**Point defects in crystals that contain nitrogen compared by distance to the site's neighbours and change in volume per atom**

This table holds distance to the site's neighbours and change in volume per atom for 17 point defects in crystals that contain nitrogen. The values come from PET-MAD-S 1.6 calculations in UPET.

```
crystal     crystal structure                      defect  mean distance to neighbours (Å)  change in volume (%)
ZnSiN2                    R3m  Al-doped, cell of 28 atoms                            1.791                 0.552
AlIn5N6                  P3m1                    6.67% Sn                            2.070                -0.129
AlGaIn2N4                P3m1  Zn-doped, cell of 32 atoms                            2.084                 1.150
Ga2InN3                    R3                     16.7% O                            2.118                 1.409
In3AsPN                  P3m1   C-doped, cell of 24 atoms                            2.186                -3.720
TiN                 rock salt                    12.5% Zr                            2.198                 3.692
Zr3NbN4                  Cmmm   C-doped, cell of 32 atoms                            2.242                 0.477
ZrHf2Ti2N5               C2/m  Mo-doped, cell of 30 atoms                            2.249                 0.258
NbW2C2N                  P3m1   O-doped, cell of 24 atoms                            2.250                 0.026
VWN2                     Pmm2                    12.5% Sn                            2.299                 2.043
Sc3AlN4                I4/mmm  In-doped, cell of 32 atoms                            2.303                 2.408
TaN                   WC type   S-doped, cell of 36 atoms                            2.347                 2.691
Ti3CN2                   C2/m  As-doped, cell of 36 atoms                            2.349                 3.722
TaWN2                    Pmm2                      25% Sb                            2.401                 5.151
Zr2HfCN2                P-3m1   P-doped, cell of 24 atoms                            2.444                 3.377
AlGa2As2N               I-4m2  Pb-doped, cell of 30 atoms                            2.579                 2.912
TiMoN                  I4_1md                      25% Bi                            2.692                11.965
```

Distance to the site's neighbours and change in volume per atom mostly rise together here. O-doped NbW2C2N runs against this: its distance to the site's neighbours is larger than that of Ga2InN3 with 16.7% O (2.250 Å against 2.118 Å), but its change in volume per atom is smaller (0.026 % against 1.409 %). Likewise, C-doped In3AsPN has a larger distance to the site's neighbours than Al-doped ZnSiN2 (2.186 Å against 1.791 Å), while its change in volume per atom is smaller: -3.720 % against 0.552 %. The 4 crystals that contain titanium have a mean change in volume per atom of 4.909 %, the others one of 1.411 %. For C-doped In3AsPN and TiN with 12.5% Zr, the distance to the site's neighbours is close (2.186 Å, 2.198 Å), while the change in volume per atom is not (-3.720 %, 3.692 %). The largest change in volume per atom belongs to TiMoN with 25% Bi, the smallest to C-doped In3AsPN.